For 6 crystals that contain germanium, the density, effective electron mass and effective hole mass were calculated with PBE using CP2K, and the results are collected in the table below.

```
crystal      structure  density (g/cm³)  electron mass (mₑ)  hole mass (mₑ)
SiGe3O8             P3            2.960                0.52             2.2
MgTiGeSnO6          R3            4.887                0.69             2.0
YTaGe2O8         I-4m2            6.160                0.45             2.5
SiGe              P3m1            3.797                0.28             0.1
Sc2GeSe4         I-4m2            4.747                0.46             0.5
NaLi3Ge8N12         Cm            4.647                0.29             2.9
```

The highest density in the table belongs to YTaGe2O8, at 6.160 g/cm³, while the lowest is that of SiGe3O8, at 2.960 g/cm³. The effective electron mass does not appear to follow the density in any consistent way across this set of crystals. Volumes calculated with PBE tend to be slightly larger than measured values, so that the resulting densities are slightly underestimated.